**Minimum direct gaps of crystals that contain hafnium**

For 11 crystals that contain hafnium we computed the minimum direct gaps with mBJ in VASP 6.6.1, and the results are collected in the table. Before these calculations, the structures had already been relaxed with PBEsol. The mean atomic mass is included for reference and is simply worked out from the formula of each crystal.

```
crystal             minimum direct gap (eV)  mean atomic mass (u)
SrHf2PbO6 (P4/mmm)                      4.3                  74.8
HfO2 (C2/m)                             6.7                  70.2
Sr2HfPbO6 (P4/mmm)                      3.3                  65.7
Hf2SnO6 (C222)                          6.1                  63.5
Ba2HfTiO6 (P4mm)                        3.6                  59.7
ZrHfO4 (Pmmn)                           5.3                  55.6
Sr3ZrHfO7 (I4mm)                        4.6                  53.7
Sr2HfTiO6 (P4mm)                        3.8                  49.8
Sr2HfTiO6 (I4/m)                        3.8                  49.8
HfSiO4 (Pmmm)                           3.6                  45.1
Mg2HfTiO6 (I4mm)                        4.4                  37.1
```

Taken side by side, the minimum direct gap and the mean atomic mass of these crystals scatter without a clear pattern. The 5 crystals that contain strontium have a mean minimum direct gap of 4.0 eV, the others one of 5.0 eV.